The elastic constant C13 and density of crystals of three elements

Below you will find 17 crystals of three elements, each with its elastic constant C13 and density. These numbers were calculated, not measured: the method is SevenNet-0, and the program is SevenNet.

| crystal | structure | C13 (GPa) | density (g/cm³) |
|---|---|---|---|
| Ir3RuO8 | R-3 | 206 | 11.202 |
| TaW2Mo | P4mm | 191 | 16.120 |
| Nb2Co3Mo | R-3m | 171 | 9.156 |
| TaNbCo4 | P-6m2 | 170 | 11.053 |
| Nb2Fe3Mo | R-3m | 128 | 8.742 |
| ZrTiN2 | P4/mmm | 125 | 6.250 |
| Zr3Ga2Cu4 | P-62m | 116 | 7.600 |
| SnSiO3 | R32 | 81 | 5.858 |
| CuPdSn2 | P-3m1 | 74 | 8.445 |
| CeNiAs | P6_3/mmc | 73 | 7.827 |
| HfFePb | P-62m | 73 | 12.515 |
| CdCu3S4 | P3m1 | 59 | 4.614 |
| Al3SbAs2 | P3m1 | 39 | 3.821 |
| Mg4OF6 | P4_2/nmc | 38 | 3.198 |
| In5As4P | I-4 | 34 | 5.208 |
| CsNaF2 | R-3m | 16 | 3.994 |
| KPbAs | P4_2/mmc | 13 | 5.038 |

Of all the crystals in the table, TaW2Mo has the highest density, 16.120 g/cm³, and Mg4OF6 has the lowest, 3.198 g/cm³. As a general tendency, the density is higher where the elastic constant C13 is higher.

The trend is not followed by ZrTiN2 and HfFePb. The elastic constant C13 of ZrTiN2 is higher (125 GPa, against 73 GPa for HfFePb), while the density of ZrTiN2, at 6.250 g/cm³, is lower than the 12.515 g/cm³ of HfFePb. Averaged over the 3 crystals that contain molybdenum, the density is 11.339 g/cm³. Over all the others, it is 6.902 g/cm³.